This entry collects formation energy and minimum optical phonon frequency of 18 crystals of space group P4/mmm, each obtained with r2SCAN in the unnamed plane-wave code.

```
crystal	formation energy (eV/atom)	min. optical phonon at Γ (cm⁻¹)
ZrHfN2	-1.9081	175
HfTaC2	-0.9589	160
AlCo2W	-0.1944	155
Ti3NbN4	-1.7343	153
TaCo2Ru	-0.1029	144
Nb2RuMo	-0.2718	124
Ru2WMo	0.0815	119
TaAl6W	-0.2547	108
NiAgIr2	0.4524	102
Ba2HfNbO6	-3.3629	91
La2CuAu	-0.4753	60
Al6CuW	-0.0048	52
Ta2PtW	-0.3040	43
Hg3BN3	0.7107	29
ZrVC2	-0.5916	-79
ZrMoN2	-1.0352	-136
ScNbPb2O6	-2.4756	-214
ZrTiPb2O6	-2.5794	-226
```

The formation energy of Hg3BN3, 0.7107 eV/atom, is the highest formation energy listed, while that of Ba2HfNbO6, −3.3629 eV/atom, is the lowest formation energy. Knowing the minimum optical phonon frequency of a crystal here says little about its formation energy. Where the phonon table shows a negative frequency, the frequency is imaginary. This indicates that the crystal is not stable in the listed structure.